**Calculated maximum shift of a host atom and outward shift of the neighbours of magnesium vacancies in crystals that contain oxygen**

This table holds 13 magnesium vacancies in crystals that contain oxygen. Its columns give the maximum shift of a host atom and outward shift of the neighbours. All values came from PBE calculations in VASP 6.6.1.

```
crystal     crystal structure                                                                  defect  max. shift of a host atom (Å)  mean outward shift of neighbours (Å)
MgAu2SiO4               P-3m1                                            Mg vacancy, cell of 31 atoms                          0.058                                 0.024
MgSb2O6              P4_2/mnm                                            Mg vacancy, cell of 35 atoms                          0.062                                 0.050
Mg2GeO4                 P-3m1                              Mg vacancy (site 2 of 2), cell of 27 atoms                          0.095                                 0.094
Mg2ZnO3                 P-3m1                                            Mg vacancy, cell of 23 atoms                          0.159                                 0.134
ScAlMgO4                  R3m  Mg vacancy, +0.5% biaxial strain in the (0001) plane, cell of 27 atoms                          0.164                                 0.147
MgZnO2                 P4/mmm     Mg vacancy, +3% biaxial strain in the (001) plane, cell of 31 atoms                          0.169                                 0.143
Mg2SiGeO6                  Cm                              Mg vacancy (6-fold site), cell of 29 atoms                          0.193                                 0.021
MgTi2MnO6                  R3                                            Mg vacancy, cell of 39 atoms                          0.214                                 0.173
Mg6ZnCdO8              P4/mmm                              Mg vacancy (site 1 of 3), cell of 31 atoms                          0.219                                 0.161
MgZn2O3                P6_3mc                                            Mg vacancy, cell of 35 atoms                          0.267                                 0.263
Mg3Zn4O7                  R3m                              Mg vacancy (site 1 of 3), cell of 41 atoms                          0.311                                 0.287
Mg3Zn2CdO6               P3m1                              Mg vacancy (site 1 of 3), cell of 35 atoms                          0.360                                 0.284
Mg3Zn4CdO8                 Pm                              Mg vacancy (site 3 of 3), cell of 31 atoms                          0.369                                 0.201
```

The outward shift of the neighbours ranged from 0.021 Å for the Mg vacancy in Mg2SiGeO6 to 0.287 Å for the Mg vacancy in Mg3Zn4O7. We saw a tendency in the table. Where the maximum shift of a host atom was larger, the outward shift of the neighbours was mostly larger too. Compare the Mg vacancy in Mg2SiGeO6 with the Mg vacancy in Mg2GeO4. The maximum shift of a host atom of the Mg vacancy in Mg2SiGeO6 was 0.193 Å, that of the Mg vacancy in Mg2GeO4 was 0.095 Å. The outward shift of the neighbours came to 0.021 Å and 0.094 Å. So the outward shift of the neighbours of the Mg vacancy in Mg2SiGeO6 was smaller, against the tendency. Another case went against the trend. We compared the Mg vacancy in Mg3Zn4CdO8 with the Mg vacancy in Mg3Zn4O7. The maximum shift of a host atom was larger for the Mg vacancy in Mg3Zn4CdO8 (0.369 Å against 0.311 Å). The outward shift of the neighbours of the Mg vacancy in Mg3Zn4CdO8 was smaller than that of the Mg vacancy in Mg3Zn4O7, though (0.201 Å against 0.287 Å).